### Point defects in crystals that contain carbon: density of states near the Fermi level and maximum shift of a host atom

The table below lists density of states near the Fermi level and maximum shift of a host atom for 7 point defects in crystals that contain carbon, calculated with r2SCAN+D3(BJ)-ATM in the unnamed code.

```
crystal    crystal structure                                            defect  DOS within 0.4 eV of the Fermi level (states/eV per atom)  max. shift of a host atom (Å)
Hf3GaC                  Cmcm                 Hf interstitial, cell of 31 atoms                                                      0.471                          0.804
Si2GeC                  P3m1  Ge-on-C antisite (site 2 of 2), cell of 32 atoms                                                      0.102                          0.470
Ti6Ga2C               P4/mmm                  C interstitial, cell of 37 atoms                                                      0.812                          0.145
Zr3CN                    R-3                  C interstitial, cell of 31 atoms                                                      0.484                          0.140
Ti3VSi2C2               P3m1        C vacancy (next to 6 Ti), cell of 31 atoms                                                      0.522                          0.050
Ti3WC4                  R-3m  W-on-Ti antisite (site 2 of 2), cell of 32 atoms                                                      0.297                          0.025
TiTaAlC               P6_3mc               Ta-on-Ti antisite, cell of 32 atoms                                                      0.314                          0.022
```

Knowing the density of states near the Fermi level of a crystal here says little about its maximum shift of a host atom. Of all entries, the C interstitial in Ti6Ga2C shows the highest density of states near the Fermi level (0.812 states/eV per atom) and the Ge-on-C antisite in Si2GeC the lowest (0.102 states/eV per atom).